## A table of films that contain vanadium with their ionisation energy and mean nearest-neighbour distance

For 7 films that contain vanadium, the table gives the ionisation energy and mean nearest-neighbour distance. These are calculated values, obtained with PBE in VASP 6.6.1.

\begin{tabular}{lrrrr}
\hline
crystal & crystal structure & film & ionisation energy (eV) & mean nearest-neighbour distance (Å) \\
\hline
VAlO4(100) & I-4m2 & 3.7 Å & 7.8 & 1.7621 \\
CaV2O6(010) & C2/m & 5.5 Å & 7.5 & 1.7645 \\
NbVO5(100) & Pmn2\_1 & 9.3 Å & 6.8 & 1.7487 \\
TiVO4(010) & Cmmm & 6.6 Å & 5.3 & 1.8493 \\
HfVO4(010) & Pc & 14.8 Å & 4.8 & 1.8830 \\
VAlC2(11-20) & P3m1 & 8.5 Å & 4.2 & 1.8936 \\
Na4VSbAs4(010) & I222 & 14.0 Å & 3.7 & 2.6431 \\
\hline
\end{tabular}

The mean nearest-neighbour distance is largest for Na4VSbAs4(010), at 2.6431 Å, and smallest for NbVO5(100), at 1.7487 Å. If we compare two crystals, the one with the larger mean nearest-neighbour distance will in most cases have the lower ionisation energy. VAlO4(100) and NbVO5(100) go against the tendency. Although the mean nearest-neighbour distance of VAlO4(100) is larger (1.7621 Å versus 1.7487 Å), its ionisation energy is higher than that of NbVO5(100) (7.8 eV versus 6.8 eV).